The table below lists 13 films with (11-20) faces that contain fluorine with their surface energy and mean nearest-neighbour distance, all calculated with PET-MAD-S 1.6 in UPET.

```
crystal	crystal structure	film	surface energy (J/m²)	mean nearest-neighbour distance (Å)
Ag2F(11-20)	CdI2 type	7.4 Å	0.760	2.4214
Ba2CaF6(11-20)	P-3m1	6.3 Å	0.510	2.4288
CaHgI2F2(11-20)	R-3m	3.9 Å	0.101	2.3957
SrCdF4(11-20)	R-3m	5.9 Å	0.648	2.3071
Ca2ClF3(11-20)	R3m	3.9 Å	0.537	2.2630
ZnCdPF(11-20)	P-6m2	6.1 Å	0.457	2.2925
PdPtF6(11-20)	R-3	5.3 Å	0.837	1.9268
BaSrF4(11-20)	R-3m	6.4 Å	0.573	2.4848
NaTlF2(11-20)	R-3m	3.5 Å	0.193	2.2388
LiAgF2(11-20)	P6_3/mmc	5.9 Å	0.635	2.0025
CsNbF6(11-20)	R-3	8.0 Å	0.132	2.0457
Sr2NF(11-20)	R-3m	5.7 Å	1.154	2.4482
KLuF4(11-20)	R-3m	7.8 Å	0.478	2.2107
```

Knowing the surface energy of a crystal here tells us little about its mean nearest-neighbour distance.